Calculated effective hole mass and band gap for crystals of space group Cm

This table covers 16 crystals of space group Cm. It shows effective hole mass and band gap. Each value is an SCAN result from VASP. Structure relaxation was done separately, with PBEsol.

| crystal | hole mass (mₑ) | band gap (eV) |
|---|---|---|
| Al5Sb2As2P | 0.322 | 1.075 |
| Si5Sn3 | 0.140 | 0.409 |
| AlGa3In2N6 | 0.468 | 1.262 |
| Al2GaIn2Sb5 | 0.079 | 0.503 |
| AlGaSe3 | 0.775 | 1.040 |
| Si5Ge3 | 0.181 | 0.761 |
| Al5SbAs3P | 0.333 | 0.984 |
| TaNbAl2O8 | 2.788 | 4.119 |
| Hf2WMoO10 | 2.049 | 0.616 |
| LuAlGa2O6 | 0.965 | 3.770 |
| Si5Ge2Sn | 0.166 | 0.523 |
| Al5Sb3AsP | 0.318 | 1.024 |
| Ta2NbVO10 | 2.809 | 1.480 |
| Al2BAsN4 | 1.021 | 0.930 |
| Al6PN5 | 0.385 | 1.128 |
| MnCdSeS | 0.333 | 0.889 |

The largest effective hole mass belongs to Ta2NbVO10 (2.809 mₑ). The smallest effective hole mass belongs to Al2GaIn2Sb5 (0.079 mₑ). In most cases, the effective hole mass is larger when the band gap is larger. This is a tendency, not a law. One exception is Al5Sb2As2P compared with Hf2WMoO10. The band gap of Al5Sb2As2P is larger (1.075 eV against 0.616 eV). Its effective hole mass, 0.322 mₑ, is still smaller than the 2.049 mₑ of Hf2WMoO10. Another case goes against the trend. Compare Al6PN5 with Al2BAsN4. For band gap, Al6PN5 leads with 1.128 eV, while Al2BAsN4 has 0.930 eV. For effective hole mass, the order does not follow: Al6PN5 has 0.385 mₑ, Al2BAsN4 has 1.021 mₑ, so the value for Al6PN5 is smaller. Split the table in two. The 4 crystals that contain oxygen average 2.153 mₑ in effective hole mass, the others 0.377 mₑ.